**Table of heat capacity at 300 K and linear thermal expansion coefficient at 300 K for crystals that contain scandium**

My calculations with PET-OMAD-S in UPET 0.3.1 gave the heat capacity at 300 K and linear thermal expansion coefficient at 300 K of the 13 crystals that contain scandium shown in the table.

\begin{tabular}{lrr}
\hline
crystal & isobaric heat capacity at 300 K (J/(K·mol of atoms)) & linear thermal expansion at 300 K (×10⁻⁶/K) \\
\hline
Sc2TiB6 (R-3m) & 15.84 & 6 \\
ScGa2Cu3O6 (C2/m) & 19.74 & 5 \\
Sc3GaN4 (I4/mmm) & 19.89 & 14 \\
Sc3InN4 (Pm-3m) & 19.95 & 9 \\
KScO2 (R-3m) & 21.13 & 13 \\
ScHfNi4Si4 (Cmmm) & 22.16 & 11 \\
Sc4Se3S (Pm-3m) & 23.48 & 10 \\
LuMg3Sc2 (P-3m1) & 24.00 & 15 \\
ScRh3 (Cu3Au type) & 24.00 & 10 \\
ScGaNi2 (Heusler) & 24.12 & 15 \\
ScPd3 (Cu3Au type) & 24.18 & 10 \\
Sc4Bi3Sb (Pm-3m) & 24.48 & 14 \\
Sc3In (Cu3Au type) & 24.80 & 21 \\
\hline
\end{tabular}

There is a rough trend in the table. The crystals with a larger linear thermal expansion coefficient at 300 K usually also have a higher heat capacity at 300 K. An example that breaks the pattern is Sc3GaN4 compared with ScRh3. Its linear thermal expansion coefficient at 300 K (14 ×10⁻⁶/K) is larger than that of ScRh3 (10 ×10⁻⁶/K), and still its heat capacity at 300 K (19.89 J/(K·mol of atoms)) is lower than the 24.00 J/(K·mol of atoms) of ScRh3. The comparison of KScO2 with ScPd3 breaks the tendency too: KScO2 has a larger linear thermal expansion coefficient at 300 K, 13 ×10⁻⁶/K rather than 10 ×10⁻⁶/K, but a heat capacity at 300 K that is lower, 21.13 J/(K·mol of atoms) rather than 24.18 J/(K·mol of atoms). At the top of the range for heat capacity at 300 K is Sc3In with 24.80 J/(K·mol of atoms), and at the bottom is Sc2TiB6 with 15.84 J/(K·mol of atoms).